The following table reports calculated values of the band gap and effective electron mass for 10 crystals that contain oxygen, obtained at the rSCAN level in VASP 6.6.1. The structures had been optimised beforehand with PBEsol, a different method from that of the present calculations.

```
crystal    structure  band gap (eV)  electron mass (mₑ)
CrAuO2          C2/m          1.204                0.80
BaSrZr2O6     P4/mmm          3.805                0.51
BaCO3           Pnma          4.949                0.91
AlGaIn2O6      P-6m2          2.450                0.26
ZrHf3O8         Pmm2          5.039                1.05
Zr2HfTiO8       P2/m          2.171                1.45
BaSrTi2O6     P4/mmm          2.200                0.61
SiSn3O8         Immm          2.078                0.24
Si2GeSnO8       Cmm2          3.157                0.33
LuYAl2O6       Fm-3m          3.529                0.47
```

The band gap spans the range from 1.204 eV for CrAuO2 to 5.039 eV for ZrHf3O8. The effective electron masses do not follow the band gaps in any recognisable way across these crystals. Zr2HfTiO8 and BaSrTi2O6 have nearly the same band gap, 2.171 eV and 2.200 eV, but clearly different effective electron masses, 1.45 mₑ and 0.61 mₑ. Whether all of these crystals can be made is not something calculations of this kind can settle, and some of them exist only on paper.